Listed here are net spin moment per atom and surface energy for 11 films with (110) faces. The values were obtained from calculations with PBE in the unnamed plane-wave code.

| crystal | crystal structure | film | net moment per atom (μB) | surface energy (J/m²) |
|---|---|---|---|---|
| ScTaCo2(110) | P4/mmm | 10.9 Å | 0.184 | 1.69 |
| Fe2CoPd(110) | P4/mmm | 7.8 Å | 1.995 | 1.99 |
| FeCoPd2(110) | Pmmm | 8.7 Å | 1.410 | 1.55 |
| Cs2TlMoF6(110) | Fm-3m | 6.8 Å | 0.300 | 0.15 |
| ZrHfCrN3(110) | I4mm | 9.0 Å | 0.485 | 1.17 |
| Al2CoNi(110) | P4/mmm | 10.2 Å | 0.063 | 1.77 |
| Fe4Co(110) | I4/m | 9.0 Å | 2.513 | 2.57 |
| FeCo(110) | CsCl type | 10.0 Å | 2.255 | 2.29 |
| TiTaO4(110) | I4_1md | 7.1 Å | 0.026 | 0.82 |
| Co(110) | fcc | 15.0 Å | 1.697 | 2.44 |
| Mn2AlGa(110) | Pmmm | 10.9 Å | 1.300 | 1.51 |

Fe4Co(110) shows the highest surface energy of the table and Cs2TlMoF6(110) the lowest. In general, the surface energy is higher where the net spin moment per atom is larger. Not all crystals follow this pattern. For ZrHfCrN3(110), the net spin moment per atom is 0.485 μB and thus larger than the 0.063 μB of Al2CoNi(110), while the surface energy of ZrHfCrN3(110) (1.17 J/m²) is lower than that of Al2CoNi(110) (1.77 J/m²). Against the tendency as well, a surface energy of 1.51 J/m² is computed for Mn2AlGa(110), which is lower than the 1.69 J/m² of ScTaCo2(110), although the net spin moment per atom of Mn2AlGa(110) (1.300 μB) is larger than that of ScTaCo2(110) (0.184 μB).